**Mean nearest-neighbour distance and density of crystals that contain molybdenum**

Below are the calculated mean nearest-neighbour distance and density of 11 crystals that contain molybdenum. The calculations used PW91 as implemented in SIESTA 5.4.2. The mean atomic mass in the table comes from the formula of each crystal rather than from the calculations. Whether every crystal considered here can be made is not something these calculations can establish, and some exist only on paper.

| crystal | mean atomic mass (u) | mean nearest-neighbour distance (Å) | density (g/cm³) |
|---|---|---|---|
| ReW6Mo (P2/m) | 173 | 2.7377 | 18.0 |
| WMo (CsCl type) | 140 | 2.7522 | 14.5 |
| HfMoCN (P3m1) | 75 | 2.2084 | 11.2 |
| PtMoSi (half-Heusler) | 106 | 2.5710 | 10.1 |
| ZrHfMo4N6 (C2/m) | 61 | 2.1539 | 9.2 |
| HfNb2Mo2C5 (Imm2) | 62 | 2.2243 | 9.1 |
| MoC (rock salt) | 54 | 2.1903 | 8.5 |
| Zn12WMo (R-3m) | 76 | 2.7102 | 7.8 |
| MoSiC2 (P3m1) | 37 | 1.9507 | 5.2 |
| CaMoO3 (cubic perovskite) | 37 | 2.1437 | 4.9 |
| Al2Mo (P4/mmm) | 50 | 2.6792 | 4.3 |

On the whole, mean atomic mass and mean nearest-neighbour distance rise together in this table: where the mean atomic mass is higher, the mean nearest-neighbour distance is mostly larger too. A departure from this pattern is seen for HfMoCN and Al2Mo. Their mean atomic masses are 75 u and 50 u, so HfMoCN has the higher mean atomic mass, but the mean nearest-neighbour distances are 2.2084 Å and 2.6792 Å, so the mean nearest-neighbour distance of HfMoCN is smaller.

In mean nearest-neighbour distance, the table spans from MoSiC2, at 1.9507 Å, up to WMo, at 2.7522 Å. For HfMoCN and Zn12WMo, the mean atomic mass is nearly equal (75 u against 76 u), whereas the mean nearest-neighbour distance differs markedly (2.2084 Å against 2.7102 Å).